### Table of longitudinal speed of sound, band gap and Debye temperature for crystals of space group Cmcm

For 15 crystals of space group Cmcm, I computed the longitudinal speed of sound, band gap and Debye temperature with the unnamed plane-wave code at the PBE level, and the results are collected in the following table.

```
crystal	longitudinal speed of sound (km/s)	band gap (eV)	elastic Debye temperature (K)
NaLiH4Cl2O2	4.58	5.12	361.95
LiTaO3	4.25	3.75	276.06
SrLa2O4	4.59	2.80	258.10
MgGe2O5	7.37	2.15	584.34
TaAgO3	3.51	1.78	181.33
CsYZnTe3	2.48	1.42	137.56
ZnGe2O5	6.80	1.23	508.54
RbKNiO2	3.63	1.01	234.50
YSc2N3	8.62	0.55	745.07
Mo3B	6.74	0.00	491.53
ZrTiGe	5.70	0.00	392.71
ZrSi2	7.20	0.00	566.66
Cu2S	3.85	0.00	256.66
Cu3Se2S	4.25	0.00	249.31
Li2In	3.74	0.00	272.31
```

The Debye temperature is highest for YSc2N3 and lowest for CsYZnTe3, with values of 745.07 K and 137.56 K. Where one crystal has a higher longitudinal speed of sound than another, its Debye temperature is in most cases higher too. The tendency does not hold for Cu3Se2S and Li2In. The longitudinal speed of sound is 4.25 km/s for Cu3Se2S and 3.74 km/s for Li2In, so it is higher for Cu3Se2S, whereas the Debye temperature of Cu3Se2S (249.31 K) is lower than that of Li2In (272.31 K). SrLa2O4 and LiTaO3 also depart from the tendency. Although the longitudinal speed of sound of SrLa2O4 is higher, at 4.59 km/s compared with 4.25 km/s for LiTaO3, its Debye temperature (258.10 K) is lower than that of LiTaO3 (276.06 K). Of the crystals in the table, 3 contain germanium. Their mean Debye temperature is 495.20 K, compared with 335.92 K for the remaining ones. Calculations with PBE generally give band gaps below the measured values. Such calculations cannot establish that all of these crystals can be made. Some of them have only been described on paper.